For 16 films with (11-20) faces that contain chlorine, the electron affinity, ionisation energy and minimum direct gap were obtained from HSE06@PBE calculations carried out with GPAW, and the results are collected in the following table. The underlying structures are those obtained from an earlier relaxation with PBE.

| crystal | crystal structure | film | electron affinity (eV) | ionisation energy (eV) | minimum direct gap (eV) |
|---|---|---|---|---|---|
| CaClF(11-20) | P6_3/mmc | 3.9 Å | 1.938 | 9.3 | 7.3 |
| LiCl(11-20) | wurtzite | 13.7 Å | 1.488 | 8.6 | 7.1 |
| RbClO3(11-20) | R3m | 9.1 Å | 0.860 | 7.4 | 6.7 |
| Ca2ClF3(11-20) | R3m | 7.8 Å | 1.240 | 7.7 | 6.5 |
| CsMgCl3(11-20) | P6_3/mmc | 7.4 Å | 1.779 | 7.8 | 6.0 |
| K2NaCl3(11-20) | P-3m1 | 4.3 Å | 1.389 | 7.2 | 5.8 |
| K3BrCl2(11-20) | P-6m2 | 4.5 Å | 1.587 | 7.3 | 5.7 |
| KNaCl2(11-20) | R-3m | 6.4 Å | 1.479 | 6.8 | 5.4 |
| CsNaCl2(11-20) | R-3m | 6.7 Å | 1.280 | 6.5 | 5.2 |
| Sr2IBrCl2(11-20) | R3m | 9.6 Å | 2.557 | 7.3 | 4.7 |
| CaHCl(11-20) | P6_3/mmc | 5.8 Å | 1.095 | 5.3 | 4.2 |
| Ag2BrCl(11-20) | R-3m | 4.1 Å | 3.458 | 7.6 | 4.1 |
| LiYNCl(11-20) | R3m | 7.0 Å | 1.499 | 4.4 | 2.9 |
| Cs6IClO2(11-20) | P-6m2 | 8.1 Å | 1.008 | 3.8 | 2.8 |
| Mg2PCl(11-20) | P3m1 | 9.9 Å | 3.257 | 5.5 | 2.3 |
| Ca2NCl(11-20) | P-3m1 | 7.2 Å | 1.541 | 3.3 | 1.8 |

At the upper end of the range of minimum direct gaps stands CaClF(11-20) with 7.3 eV, and at the lower end Ca2NCl(11-20) with 1.8 eV. As a rule, those crystals whose ionisation energy is higher also have a minimum direct gap that is larger. Not every crystal fits. Ag2BrCl(11-20) has a higher ionisation energy than K2NaCl3(11-20) (7.6 eV against 7.2 eV), but a smaller minimum direct gap (4.1 eV against 5.8 eV). For Ca2ClF3(11-20) the ionisation energy is 7.7 eV and for Ag2BrCl(11-20) it is 7.6 eV, nearly the same value, but the minimum direct gap is 6.5 eV for the former and 4.1 eV for the latter.